The table lists gap between filled and empty levels, change in volume per atom, distance to the site's neighbours and maximum atomic spin moment for 15 point defects in crystals that contain hafnium, calculated with PBE in VASP.

| crystal | crystal structure | defect | gap between filled and empty levels (eV) | change in volume (%) | mean distance to neighbours (Å) | max. spin moment of an atom (μB) |
|---|---|---|---|---|---|---|
| Ba2HfTiO6 | P4/mmm | V-doped, cell of 40 atoms | 0.00 | -0.4 | 2.00 | 0.906 |
| Hf2TiVO8 | Pm | Ta-doped, cell of 24 atoms | 0.00 | 0.2 | 1.95 | 1.328 |
| HfSn3O8 | Pmmm | P-doped, cell of 24 atoms | 0.34 | 5.5 | 2.42 | 0.320 |
| ZrHfO4 | Pban | Y-doped, cell of 24 atoms | 0.00 | 2.1 | 2.29 | 0.068 |
| Y2Hf2O7 | Fd-3m | Bi-doped, cell of 44 atoms | 0.21 | 2.3 | 2.25 | 0.174 |
| HfGeO4 | Cmmm | 12.5% N | 0.00 | 1.5 | 2.06 | 0.509 |
| HfSi2SnO8 | Cmm2 | N-doped, cell of 24 atoms | 1.06 | 0.4 | 1.97 | 0.550 |
| Hf2SiGeO8 | I-4 | 6.25% N | 1.17 | 0.9 | 1.83 | 0.517 |
| Cs2HfCl6 | Fm-3m | Se-doped, cell of 36 atoms | 0.00 | 0.8 | 2.65 | 0.485 |
| Ba2ZrHfO6 | P4/mmm | P-doped, cell of 30 atoms | 0.19 | 4.6 | 2.49 | 0.306 |
| HfO2 | P4_2/nmc | 12.5% N, +1% biaxial strain in the (001) plane | 0.99 | 3.1 | 2.14 | 0.504 |
| ZrHf2TiO8 | Pmm2 | 6.25% N | 0.35 | 0.9 | 2.14 | 0.496 |
| Li2HfWO6 | R3 | Pt-doped, cell of 40 atoms | 0.00 | 2.2 | 2.18 | 0.742 |
| HfSnPb2O6 | Amm2 | 8.33% N | 0.02 | 1.1 | 2.16 | 0.494 |
| HfSiO4 | P6_3mc | 25% In | 0.00 | -2.5 | 2.05 | 0.240 |

With 1.328 μB, Ta-doped Hf2TiVO8 tops the table in maximum atomic spin moment. At the bottom is Y-doped ZrHfO4, with 0.068 μB. A larger maximum atomic spin moment mostly goes with a smaller distance to the site's neighbours.

One case against the tendency is Pt-doped Li2HfWO6 versus HfSiO4 with 25% In: maximum atomic spin moment 0.742 μB against 0.240 μB, but distance to the site's neighbours 2.18 Å against 2.05 Å, so the distance to the site's neighbours of Pt-doped Li2HfWO6 is larger. For the 3 entries that contain titanium, the mean maximum atomic spin moment comes to 0.910 μB, compared with 0.409 μB for the rest.